Films that contain selenium: band gap, electron affinity and ionisation energy

The band gap, electron affinity and ionisation energy shown here were obtained from LDA calculations in GPAW for 9 films that contain selenium. The crystal structures used here had been relaxed beforehand with r2SCAN.

```
crystal            crystal structure    film  band gap (eV)  electron affinity (eV)  ionisation energy (eV)
Ag4TeSe(010)                      Pc   8.7 Å          0.529                   4.578                    5.11
CdPbSeS(10-10)                P6_3mc  10.7 Å          1.343                   4.231                    5.57
HfTiSe4(010)                  P2_1/m   7.7 Å          0.750                   5.429                    6.18
Cd2HgTe2Se(11-20)               P3m1   4.5 Å          1.696                   3.821                    5.52
ZnSe(10-10)                 wurtzite  10.5 Å          1.559                   4.321                    5.88
Zn2TeSe(11-20)                  P3m1   6.3 Å          2.047                   3.827                    5.87
MgPbTeSe(11-20)                  R3m   4.3 Å          1.811                   3.583                    5.39
BeCdHgSe3(11-20)                P3m1   4.1 Å          2.074                   4.013                    6.09
AgSbSe(010)                     Pnma   4.3 Å          0.417                   4.698                    5.12
```

HfTiSe4(010) had the largest electron affinity of all the crystals, 5.429 eV, whereas the electron affinity of MgPbTeSe(11-20) was the smallest, 3.583 eV. When the crystals were compared, those with a larger electron affinity mostly had a smaller band gap. An exception to this was BeCdHgSe3(11-20): its electron affinity (4.013 eV) was larger than that of Cd2HgTe2Se(11-20) (3.821 eV), but its band gap (2.074 eV) was larger than that of Cd2HgTe2Se(11-20) (1.696 eV). The 4 crystals that contain tellurium had a mean electron affinity of 3.952 eV, while the mean for the remaining crystals was 4.538 eV.